Table of band gap, mean nearest-neighbour distance and surface energy for films that contain sulfur

Below are the band gap, mean nearest-neighbour distance and surface energy of 8 films that contain sulfur, all computed with PBEsol+D3(BJ) using SIESTA 5.4.2.

| crystal | crystal structure | film | band gap (eV) | mean nearest-neighbour distance (Å) | surface energy (J/m²) |
|---|---|---|---|---|---|
| CaSO4(110) | F-43m | 6.0 Å | 5.404 | 1.62 | 0.193 |
| Zn3Cd2S5(11-20) | R3m | 3.9 Å | 2.878 | 2.31 | 0.645 |
| Zn3SeS2(100) | Imm2 | 9.6 Å | 2.461 | 2.31 | 0.822 |
| CdZnS2(11-20) | P3m1 | 3.9 Å | 2.957 | 2.32 | 0.621 |
| CdS(11-20) | wurtzite | 8.3 Å | 2.084 | 2.47 | 0.659 |
| Cd2HgS3(11-20) | P3m1 | 8.3 Å | 1.522 | 2.47 | 0.648 |
| HgS(110) | zinc blende | 16.7 Å | 0.451 | 2.49 | 0.529 |
| KBiS2(11-20) | R-3m | 4.2 Å | 2.293 | 2.69 | 0.564 |

The largest mean nearest-neighbour distance belongs to KBiS2(11-20) at 2.69 Å, the smallest mean nearest-neighbour distance to CaSO4(110) at 1.62 Å. In most cases, a crystal with a larger band gap has a smaller mean nearest-neighbour distance. Not all crystals follow this. KBiS2(11-20) has a larger band gap than Cd2HgS3(11-20) (2.293 eV against 1.522 eV) but a larger mean nearest-neighbour distance (2.69 Å against 2.47 Å).